### Density, formation energy and mean nearest-neighbour distance in crystals that contain zirconium

This entry lists 11 crystals that contain zirconium together with their density, formation energy and mean nearest-neighbour distance, which I obtained from WC calculations in SIESTA. The column with mean atomic mass is taken from the formula, not from any calculation.

| crystal | density (g/cm³) | formation energy (eV/atom) | mean nearest-neighbour distance (Å) | mean atomic mass (u) |
|---|---|---|---|---|
| Zr2HfTiO8 (C222) | 5.52 | -3.4782 | 2.0080 | 44.73 |
| ZrTiO4 (I4_1/a) | 5.26 | -3.3992 | 1.8998 | 33.85 |
| BaZr2SnO6 (Pmm2) | 6.10 | -3.1191 | 2.1648 | 53.45 |
| Zr6CN5 (P-3m1) | 7.21 | -2.0099 | 2.2869 | 52.45 |
| Zr2Nb2MoN5 (R3m) | 8.07 | -1.5136 | 2.2099 | 53.42 |
| Zr2HfTiS8 (P-42m) | 4.72 | -1.5083 | 2.4406 | 55.44 |
| Zr2TiMo2N5 (R-3m) | 7.71 | -1.5048 | 2.1803 | 49.23 |
| ZrHfMo4N6 (P3m1) | 9.68 | -1.0785 | 2.1926 | 61.46 |
| ZrCdN2 (R-3m) | 7.53 | -1.0431 | 2.2858 | 57.91 |
| ZrHgN2 (R-3m) | 10.03 | -0.7588 | 2.3006 | 79.96 |
| ZrSi (NiAs type) | 4.91 | -0.5265 | 2.7317 | 59.65 |

The formation energy ranges from -3.4782 eV/atom for Zr2HfTiO8 to -0.5265 eV/atom for ZrSi. Where the formation energy is higher, the mean atomic mass tends to be higher too, with some exceptions.

An exception I find is Zr2TiMo2N5, whose formation energy (-1.5048 eV/atom) is higher than that of BaZr2SnO6 (-3.1191 eV/atom) while its mean atomic mass (49.23 u) is lower than that of BaZr2SnO6 (53.45 u). For the 3 entries that contain oxygen, the mean formation energy comes to -3.3322 eV/atom, compared with -1.2429 eV/atom for all others.